The densities of crystals that contain iridium from calculation

For 8 crystals that contain iridium, the table gives the densities as calculated with PBE in Quantum ESPRESSO. Unlike the other columns, the mean atomic mass follows directly from the formula.

| crystal | density (g/cm³) | mean atomic mass (u) |
|---|---|---|
| PdIr2 (I4/mmm) | 18.4 | 163.6 |
| RhIr (Pmmm) | 17.2 | 147.6 |
| TaCoCuIr (Pmmm) | 15.2 | 123.9 |
| ZnIr2C2 (I4/mmm) | 13.1 | 94.8 |
| YIr2ReSi2 (Cmmm) | 12.0 | 119.3 |
| Ni2Ir3Si10 (I4/mmm) | 7.3 | 65.0 |
| Al8Ni2Cu4IrRu (Immm) | 7.0 | 55.0 |
| CaIrSi3 (I4mm) | 6.0 | 63.3 |

The crystals with a higher mean atomic mass mostly also have a higher density. One exception is YIr2ReSi2, whose mean atomic mass (119.3 u) is higher than that of ZnIr2C2 (94.8 u) while its density (12.0 g/cm³) is lower than that of ZnIr2C2 (13.1 g/cm³). The lower density of YIr2ReSi2 relative to ZnIr2C2, despite heavier atoms, follows from its larger volume per atom: 16.560 Å³ for YIr2ReSi2 and 12.020 Å³ for ZnIr2C2. In the table, the highest density belongs to PdIr2 (18.4 g/cm³) and the lowest density to CaIrSi3 (6.0 g/cm³). Averaged over the 3 crystals that contain silicon, the density is 8.4 g/cm³. The remaining crystals average 14.2 g/cm³.